We calculated the distance to the site's neighbours, density of states near the Fermi level, change in volume per atom and substitution energy of 14 point defects in crystals that contain niobium. The calculations used PBE and were run in the unnamed plane-wave code.

| crystal | crystal structure | defect | mean distance to neighbours (Å) | DOS within 0.4 eV of the Fermi level (states/eV per atom) | change in volume (%) | substitution energy (eV) |
|---|---|---|---|---|---|---|
| TaNbN2 | Imm2 | O-doped, cell of 32 atoms | 2.258 | 0.09 | 0.13 | -0.78 |
| TiTa2NbC4 | R3m | Mg-doped, cell of 32 atoms | 2.260 | 0.31 | 0.65 | 3.01 |
| TaNb3AsP3 | Cm | O-doped, cell of 24 atoms | 2.446 | 0.27 | -2.17 | -0.02 |
| Ta3Nb2C5 | R-3m | Ti-doped, cell of 40 atoms | 2.221 | 0.33 | -0.44 | -0.84 |
| Nb2CN | Imm2 | O-doped, cell of 32 atoms | 2.283 | 0.47 | 0.08 | -2.02 |
| NbMoN2 | Pmm2 | Hf-doped, cell of 32 atoms | 2.242 | 0.38 | 0.54 | -1.02 |
| TiNb3N4 | Imm2 | Hf-doped, cell of 32 atoms | 2.252 | 0.38 | 1.30 | 0.29 |
| ScNb3Re2 | Imm2 | Mg-doped, cell of 36 atoms | 3.173 | 0.58 | -0.29 | 1.16 |
| NbMo3C2N2 | P3m1 | B-doped, cell of 32 atoms | 2.226 | 0.32 | 0.59 | 0.24 |
| Nb3Al8 | C2/m | Zn-doped, cell of 33 atoms | 2.840 | 0.41 | -0.03 | 0.41 |
| Nb2W | P-3m1 | Mn-doped, +1% biaxial strain in the (0001) plane, cell of 27 atoms | 2.781 | 0.87 | -0.58 | 0.32 |
| Ta2NbN3 | P-6 | O-doped, cell of 36 atoms | 2.189 | 0.17 | 0.20 | -0.78 |
| Nb5C2N3 | Cm | Hf-doped, cell of 30 atoms | 2.289 | 0.49 | 0.78 | 0.21 |
| TiNbSiGe | Cm | Sc-doped, cell of 32 atoms | 2.907 | 0.50 | 0.91 | 0.00 |

As a tendency, the density of states near the Fermi level is higher in crystals whose distance to the site's neighbours is larger. Compare O-doped TaNb3AsP3 with Hf-doped NbMoN2. The distance to the site's neighbours is 2.446 Å for O-doped TaNb3AsP3 and 2.242 Å for Hf-doped NbMoN2. The density of states near the Fermi level is 0.27 states/eV per atom for O-doped TaNb3AsP3 and 0.38 states/eV per atom for Hf-doped NbMoN2, so it is lower for the crystal with the larger distance to the site's neighbours. The distance to the site's neighbours is largest for Mg-doped ScNb3Re2 (3.173 Å) and smallest for O-doped Ta2NbN3 (2.189 Å). We consider neutral defects only. Their energies assume that atoms are exchanged with the pure elements.